## Maximum zone-centre phonon frequency without LO shift, c-axis Drude plasma energy and basal-plane product of resistivity and mean free path in crystals of space group P-3m1, calculated values

PBEsol calculations in VASP 6.6.1 supply the maximum zone-centre phonon frequency without LO shift, c-axis Drude plasma energy and basal-plane product of resistivity and mean free path for the 9 crystals of space group P-3m1 of this table. No calculation is needed for the mean atomic mass, which the formula fixes.

| crystal | max. phonon at Γ, no LO shift (cm⁻¹) | c-axis Drude plasma energy (eV) | mean atomic mass (u) | basal-plane product of resistivity and mean free path (×10⁻¹⁶ Ω m²) |
|---|---|---|---|---|
| HfTi2C3 | 695 | 3.7 | 52 | 25.52 |
| Al3Pt2 | 359 | 4.3 | 94 | 14.35 |
| Al3Cu2 | 355 | 5.7 | 42 | 12.53 |
| Ti3C2N | 695 | 4.4 | 30 | 10.95 |
| Mg3Pd2 | 289 | 6.7 | 57 | 10.86 |
| In3Rh2 | 202 | 5.0 | 110 | 9.21 |
| ZrTi2N3 | 589 | 7.4 | 38 | 7.71 |
| AlGa2Co2 | 381 | 4.6 | 57 | 7.70 |
| ZrSi2N3 | 695 | 1.2 | 32 | 7.11 |

Averaged over the 3 crystals that contain titanium, the maximum zone-centre phonon frequency without LO shift is 660 cm⁻¹, against 380 cm⁻¹ for the rest. Where the mean atomic mass is higher, the maximum zone-centre phonon frequency without LO shift is usually lower. One exception is HfTi2C3. It has a higher mean atomic mass than ZrTi2N3, 52 u against 38 u, but a higher maximum zone-centre phonon frequency without LO shift, 695 cm⁻¹ against 589 cm⁻¹. Likewise, AlGa2Co2 does not follow the tendency relative to Al3Cu2. Its mean atomic mass is higher (57 u against 42 u), and its maximum zone-centre phonon frequency without LO shift is nevertheless higher (381 cm⁻¹ against 355 cm⁻¹).